The table gives electron affinity, maximum atomic spin moment and band gap for 7 single layers, calculated with LDA in SIESTA. Crystal structures were relaxed with rev-vdW-DF2 before these calculations.

| crystal | electron affinity (eV) | max. spin moment of an atom (μB) | band gap (eV) |
|---|---|---|---|
| CdNi2Br6 | 5.56 | 1.333 | 0.67 |
| NiCl2 | 5.62 | 1.391 | 0.75 |
| CrBr3 | 4.95 | 2.889 | 1.34 |
| MnGeP2Se6 | 4.48 | 4.245 | 0.73 |
| CrSBr | 5.49 | 3.015 | 0.24 |
| CrCl3 | 4.98 | 2.935 | 1.56 |
| NiPO3 | 6.93 | 1.507 | 0.46 |

The smallest electron affinity is that of MnGeP2Se6, 4.48 eV. The largest is that of NiPO3, 6.93 eV. A larger electron affinity tends to go with a smaller maximum atomic spin moment, though not in every case.

Not every pair follows the tendency. CrSBr has a larger electron affinity than CrBr3 (5.49 eV and 4.95 eV), but its maximum atomic spin moment is larger (3.015 μB and 2.889 μB). NiPO3 and CdNi2Br6 give one more counter-example. With the larger electron affinity of the two, 6.93 eV against 5.56 eV, NiPO3 still has the larger maximum atomic spin moment: 1.507 μB against 1.333 μB. Mean electron affinity: 6.04 eV for the 3 crystals that contain nickel, 4.98 eV for the rest. CdNi2Br6 (5.56 eV) and CrSBr (5.49 eV) are close in electron affinity, yet their maximum atomic spin moment values, 1.333 μB and 3.015 μB, differ clearly.